Calculated minimum direct gap, electron affinity and surface energy for films that contain silver

Calculated quantities: minimum direct gap, electron affinity and surface energy. Set: 8 films that contain silver. Method: r2SCAN. Program: VASP 6.6.1.

| crystal | crystal structure | film | minimum direct gap (eV) | electron affinity (eV) | surface energy (J/m²) |
|---|---|---|---|---|---|
| BaAgAs(11-20) | P6_3/mmc | 9.1 Å | 0.70 | 2.732 | 0.774 |
| ThAgPO(100) | P4/nmm | 7.9 Å | 0.29 | 3.011 | 1.456 |
| Ag4WO4(001) | I4/mmm | 9.7 Å | 1.69 | 3.728 | 0.316 |
| Ag3PS4(100) | Pmn2_1 | 15.1 Å | 2.01 | 3.753 | 0.316 |
| BaAg2SnS4(010) | I222 | 7.1 Å | 2.05 | 3.878 | 0.273 |
| AgBr(001) | rock salt | 14.2 Å | 2.69 | 4.247 | 0.204 |
| CuAgS(010) | Cmcm | 10.1 Å | 1.11 | 4.361 | 0.438 |
| AgReO4(001) | I4_1/a | 5.8 Å | 2.39 | 5.089 | 0.268 |

Surface energy and minimum direct gap tend to move in opposite directions in this table.